We look at 6 films that contain germanium in this table. The columns hold the ionisation energy and electron affinity. Every value was calculated with GPAW 26.7.0 using PBEsol+D3(BJ). Before these calculations, each structure was relaxed with PBEsol.

| crystal | crystal structure | film | ionisation energy (eV) | electron affinity (eV) |
|---|---|---|---|---|
| SiGeO4(100) | C2/m | 8.7 Å | 6.154 | 6.1 |
| GeTe2O6(010) | P2_1/c | 10.3 Å | 6.603 | 4.2 |
| GeO2(100) | P4_12_12 | 10.0 Å | 8.279 | 5.1 |
| CaGeN2(110) | I-42d | 5.7 Å | 4.397 | 2.6 |
| Ge3Sn(11-20) | P3m1 | 8.3 Å, H-capped | 4.621 | 3.5 |
| Si2GeC(010) | Cm | 8.5 Å | 4.906 | 4.8 |

Now compare ionisation energy and electron affinity. Crystals with a higher ionisation energy mostly have a larger electron affinity as well. This is a tendency, not a strict rule. The trend does not hold for every pair. Compare GeTe2O6(010) with SiGeO4(100). The ionisation energy of GeTe2O6(010) is 6.603 eV, that of SiGeO4(100) is 6.154 eV. But the electron affinity of GeTe2O6(010) is smaller, at 4.2 eV against 6.1 eV.